**Minimum direct gap, ionisation energy and electron affinity of films with (11-20) faces**

For 13 films with (11-20) faces, the table reports minimum direct gap, ionisation energy and electron affinity as obtained from calculations with HSE06. These calculations were carried out in VASP. All calculations start from structures that had been relaxed with PBEsol.

```
crystal	crystal structure	film	minimum direct gap (eV)	ionisation energy (eV)	electron affinity (eV)
BN(11-20)	wurtzite	8.9 Å	5.7	7.5	2.25
Na3I2Br(11-20)	P-6m2	4.3 Å	5.1	7.3	2.19
MgZn2CdS4(11-20)	R3m	9.8 Å	3.4	6.7	3.27
MgTe(11-20)	wurtzite	11.4 Å	3.5	6.4	2.97
AlP(11-20)	wurtzite	9.7 Å	2.7	6.3	3.69
AlAs(11-20)	wurtzite	10.0 Å	2.4	5.9	3.69
GaBP2(11-20)	P3m1	5.2 Å	1.1	5.7	5.06
HgCdTe2(11-20)	R3m	4.6 Å	2.3	5.6	3.29
NaBiS2(11-20)	R-3m	16.1 Å	2.2	5.3	3.05
Li2SnN2(11-20)	P-3m1	4.9 Å	1.5	4.9	3.42
Pb2SeS(11-20)	P3m1	10.4 Å	0.9	4.8	3.85
Mg3P2(11-20)	P-3m1	12.4 Å	1.6	4.7	3.06
Mg4SiGe(11-20)	R-3m	4.5 Å	0.9	4.0	3.07
```

Crystals with a higher ionisation energy tend to have a larger minimum direct gap. The trend does not hold for GaBP2(11-20) relative to NaBiS2(11-20). The ionisation energy is higher for GaBP2(11-20) (5.7 eV) than for NaBiS2(11-20) (5.3 eV). The minimum direct gap of GaBP2(11-20) (1.1 eV) is nonetheless smaller than that of NaBiS2(11-20) (2.2 eV).